For 9 films with (001) faces, ionisation energy, electron affinity, mean nearest-neighbour distance and minimum direct gap were calculated with r2SCAN in VASP 6.6.1 and are tabulated below.

```json
[
  {"crystal": "ZnWO4(001)", "crystal structure": "P2/c", "film": "12.3 Å", "ionisation energy (eV)": 8.04, "electron affinity (eV)": 4.95, "mean nearest-neighbour distance (Å)": 1.856, "minimum direct gap (eV)": 3.3},
  {"crystal": "CsI3(001)", "crystal structure": "Pnma", "film": "10.5 Å", "ionisation energy (eV)": 6.17, "electron affinity (eV)": 4.00, "mean nearest-neighbour distance (Å)": 3.152, "minimum direct gap (eV)": 2.2},
  {"crystal": "Ag4WO4(001)", "crystal structure": "I4/mmm", "film": "9.7 Å", "ionisation energy (eV)": 5.42, "electron affinity (eV)": 3.73, "mean nearest-neighbour distance (Å)": 2.111, "minimum direct gap (eV)": 1.7},
  {"crystal": "Y2HfO5(001)", "crystal structure": "Cmcm", "film": "10.8 Å", "ionisation energy (eV)": 4.71, "electron affinity (eV)": 1.04, "mean nearest-neighbour distance (Å)": 2.088, "minimum direct gap (eV)": 3.8},
  {"crystal": "Al2Ge2O7(001)", "crystal structure": "C2/c", "film": "4.6 Å", "ionisation energy (eV)": 6.85, "electron affinity (eV)": 2.84, "mean nearest-neighbour distance (Å)": 1.690, "minimum direct gap (eV)": 4.0},
  {"crystal": "TiO2(001)", "crystal structure": "C2/m", "film": "6.3 Å", "ionisation energy (eV)": 7.19, "electron affinity (eV)": 4.22, "mean nearest-neighbour distance (Å)": 1.859, "minimum direct gap (eV)": 3.2},
  {"crystal": "ZrTiO4(001)", "crystal structure": "C2/m", "film": "21.7 Å", "ionisation energy (eV)": 6.48, "electron affinity (eV)": 3.45, "mean nearest-neighbour distance (Å)": 1.936, "minimum direct gap (eV)": 3.2},
  {"crystal": "Ba2PdO3(001)", "crystal structure": "Immm", "film": "13.2 Å", "ionisation energy (eV)": 2.39, "electron affinity (eV)": 2.00, "mean nearest-neighbour distance (Å)": 2.259, "minimum direct gap (eV)": 0.8},
  {"crystal": "RhSbS(001)", "crystal structure": "P2_13", "film": "6.0 Å", "ionisation energy (eV)": 5.01, "electron affinity (eV)": 4.53, "mean nearest-neighbour distance (Å)": 2.382, "minimum direct gap (eV)": 0.5}
]
```

- Where the ionisation energy is higher, the mean nearest-neighbour distance is usually smaller.
- Compared with Y2HfO5(001), CsI3(001) has a higher ionisation energy (6.17 eV, 4.71 eV) and still a larger mean nearest-neighbour distance (3.152 Å, 2.088 Å).
- ZnWO4(001) shows the highest ionisation energy here (8.04 eV), while Ba2PdO3(001) shows the lowest (2.39 eV).